# Table: minimum direct gaps for crystals that contain sulfur

This page gives calculated minimum direct gaps for 11 crystals that contain sulfur. The calculations were done in VASP 6.6.1 at the G0W0@HSE06 level. The crystal structures had been relaxed with r2SCAN before these calculations. The mean atomic mass in the table comes straight from the formula, not from the calculations.

| crystal | mean atomic mass (u) | minimum direct gap (eV) |
|---|---|---|
| MgZnS2 (R3m) | 38 | 4.3 |
| LiIrS2 (P-3m1) | 66 | 2.5 |
| MgZn2SeS2 (P3m1) | 50 | 3.5 |
| ZnS (zinc blende) | 49 | 3.9 |
| ZnAg2SnSe3S (Cm) | 84 | 1.0 |
| NaGaHg2Se3S (Cm) | 95 | 1.4 |
| CdAg2SnS4 (Ama2) | 72 | 1.2 |
| Zn2CdSeS2 (P3m1) | 64 | 2.7 |
| CdS (zinc blende) | 72 | 2.5 |
| ZnCd3S4 (P3m1) | 66 | 2.6 |
| KIrS2 (P-3m1) | 74 | 2.7 |

There is a rough trend that the minimum direct gap is smaller where the mean atomic mass is higher. The trend breaks for KIrS2 and LiIrS2. KIrS2 has a mean atomic mass of 74 u and LiIrS2 one of 66 u, yet the minimum direct gap is 2.7 eV for KIrS2 and 2.5 eV for LiIrS2, so larger for KIrS2.